Computed maximum atomic spin moment, Fermi velocity and degree of spin polarisation near the Fermi level for crystals with the half-Heusler structure

All entries in the table come from r2SCAN+rVV10 calculations in VASP 6.6.1 and give the maximum atomic spin moment, Fermi velocity and degree of spin polarisation near the Fermi level of 6 crystals with the half-Heusler structure. All calculations used structures relaxed beforehand with PBE.

```
crystal	max. spin moment of an atom (μB)	mean Fermi velocity (×10⁵ m/s)	degree of spin polarisation (%)
MnCuSb	4.27	6.430	1.32
MnPdSb	4.19	8.523	35.48
MnPtSb	4.13	8.078	41.59
MnNiSb	3.96	7.618	54.63
HfVSi	2.89	3.137	28.69
HfCoSi	0.69	2.353	73.55
```

Across the table, a larger maximum atomic spin moment and a higher Fermi velocity generally occur together. Compared with MnPtSb, MnCuSb has a larger maximum atomic spin moment (4.27 μB versus 4.13 μB) and yet a lower Fermi velocity (6.430 ×10⁵ m/s versus 8.078 ×10⁵ m/s).

Down the group, the Fermi velocity does not change in one direction: MnNiSb 7.618 ×10⁵ m/s, MnPdSb 8.523 ×10⁵ m/s, MnPtSb 8.078 ×10⁵ m/s. MnPdSb has the highest Fermi velocity (8.523 ×10⁵ m/s) and HfCoSi the lowest Fermi velocity (2.353 ×10⁵ m/s).